**Calculated lattice parameter a and minimum optical phonon frequency for crystals of space group Pmm2 that contain silicon**

Calculated with PBEsol in the unnamed plane-wave code, the lattice parameter a and minimum optical phonon frequency of 13 crystals of space group Pmm2 that contain silicon are collected in the table below. No calculation is involved in the mean atomic mass, which is taken from the formula.

```
crystal,a (Å),min. optical phonon at Γ (cm⁻¹),mean atomic mass (u)
Si5Pb3,3.982,13.0,95
Si5Sn3,4.087,39.4,62
Ni2PtSi2Ge,3.218,56.1,74
SiGe7,3.989,71.3,67
NbV2WSi4,3.045,73.9,61
Ti2NbWSi4,2.979,74.1,61
ZrTi2VSi4,3.582,93.1,44
WMoSiGe,3.139,98.5,95
NbWSiC,2.842,105.2,79
W2SiC,2.840,109.5,102
Ta2SiGe,3.174,124.4,116
NiIrSi2,2.897,128.1,77
Ni2SiGe,3.075,142.2,55
```

Where the lattice parameter a is larger, the minimum optical phonon frequency tends to be lower. Against the tendency, Ta2SiGe has a larger lattice parameter a than Ti2NbWSi4 (3.174 Å against 2.979 Å) and still a minimum optical phonon frequency that is higher, 124.4 cm⁻¹ against 74.1 cm⁻¹. The comparison of Ni2SiGe with NbWSiC gives one more exception. Here Ni2SiGe shows the larger lattice parameter a, 3.075 Å against 2.842 Å, whereas its minimum optical phonon frequency of 142.2 cm⁻¹ is higher than the value of 105.2 cm⁻¹ for NbWSiC.